# Crystals that contain oxygen: minimum direct gap and volume per atom

I ran PBE calculations in SIESTA on 14 crystals that contain oxygen, and the table below collects their minimum direct gap and volume per atom.

```
crystal    structure  minimum direct gap (eV)  volume per atom (Å³)
NaVO3           C2/c                    3.203                14.624
ZrHf3O8        I-42m                    4.441                11.395
AlAgO2      P6_3/mmc                    2.281                11.497
NaHO            Cmcm                    2.844                11.176
LaLuMgO4        I4mm                    3.047                12.956
CdAgPO4         Cmcm                    1.620                12.997
Co3O4          Fd-3m                    0.238                 9.562
Cs6Br4O         R-3c                    1.927                44.108
K2CO3       P6_3/mmc                    3.421                16.985
NbInO4          P2/c                    3.180                12.544
InCu7O4         C2/m                    0.644                14.731
SrSc2SnO6        R32                    1.222                13.268
In2SiGeO7         Cm                    2.101                13.000
LiNbO3          P6_3                    3.205                10.283
```

I find no clear link between the minimum direct gap and the volume per atom for these crystals. For minimum direct gap, the range runs from 0.238 eV for Co3O4 up to 4.441 eV for ZrHf3O8.